In the following table you will find 9 crystals that contain copper together with their Poisson's ratio and elastic constant C11. All of these numbers were calculated with EAM in LAMMPS 22 Jul 2025.

| crystal | Poisson's ratio | C11 (GPa) |
|---|---|---|
| Co2Cu (CdI2 type) | 0.322 | 261.48 |
| NiCu4 (R-3m) | 0.331 | 239.98 |
| Ni7Cu (Fm-3m) | 0.292 | 239.24 |
| CoNi2Cu (I-4m2) | 0.305 | 223.97 |
| Co5CuAg2 (P3m1) | 0.361 | 210.18 |
| Co2CuAg (P4mm) | 0.351 | 201.97 |
| CuAu (P4/mmm) | 0.375 | 193.16 |
| Ni3CuAg2 (P3m1) | 0.372 | 159.07 |
| NiCu2Ag (I-4m2) | 0.415 | 119.78 |

As a tendency, the Poisson's ratio falls as the elastic constant C11 rises in this table. The tendency does not hold for Co2Cu and Ni7Cu. The elastic constant C11 of Co2Cu is 261.48 GPa and that of Ni7Cu is 239.24 GPa, but the Poisson's ratio of Co2Cu, 0.322, is higher than the 0.292 of Ni7Cu. Comparing NiCu4 with CoNi2Cu gives another exception. With 239.98 GPa against 223.97 GPa, the elastic constant C11 of NiCu4 is higher, whereas its Poisson's ratio is higher: 0.331 against 0.305. Of all the crystals here, NiCu2Ag has the highest Poisson's ratio (0.415), while Ni7Cu has the lowest (0.292).